## Results for crystals of space group Pmm2 that contain oxygen: lattice parameter a and lattice parameter b

The lattice parameter a and lattice parameter b shown here for 6 crystals of space group Pmm2 that contain oxygen come from PET-OMAD-S+D3(BJ) calculations run in UPET 0.3.1.

```
crystal,a (Å),b (Å)
ZrHf2TiO8,3.4997,7.007
KHf2BiO6,4.0437,8.199
ZrHf3O8,3.5450,7.090
TiWO5,3.7270,7.287
Hf3GeO8,3.4741,6.985
Sr2TaBiO6,3.9531,7.667
```

If you rank these crystals by lattice parameter b, you get the very same ranking as by lattice parameter a. At 4.0437 Å, the lattice parameter a of KHf2BiO6 is the largest lattice parameter a here. The smallest lattice parameter a is that of Hf3GeO8, at 3.4741 Å. These calculations don't settle whether all of the crystals can be made, and some have so far appeared only on paper.